For 6 crystals of space group P-31m that contain carbon, the mean nearest-neighbour distance, lattice parameter c and minimum optical phonon frequency were computed with SevenNet-0 using SevenNet 0.13.0, and the results are collected in the following table.

| crystal | mean nearest-neighbour distance (Å) | c (Å) | min. optical phonon at Γ (cm⁻¹) |
|---|---|---|---|
| Nb6PC5 | 2.26 | 5.4799 | 45.6 |
| Nb6CN2 | 2.19 | 5.0257 | 117.6 |
| Nb6AsC5 | 2.27 | 5.4930 | 35.6 |
| Ta6CN2 | 2.18 | 4.9835 | 89.1 |
| V6CN2 | 2.01 | 4.5707 | 133.1 |
| Nb6C5S | 2.26 | 5.5604 | −43.7 |

In general, the lattice parameter c is smaller where the minimum optical phonon frequency is higher. A counterexample is Nb6CN2, whose minimum optical phonon frequency (117.6 cm⁻¹) is higher than that of Ta6CN2 (89.1 cm⁻¹) but whose lattice parameter c (5.0257 Å) is larger than the value for Ta6CN2 (4.9835 Å). Negative frequencies in the table below stand for imaginary phonon modes. A structure with such modes is not stable in the form in which it was computed.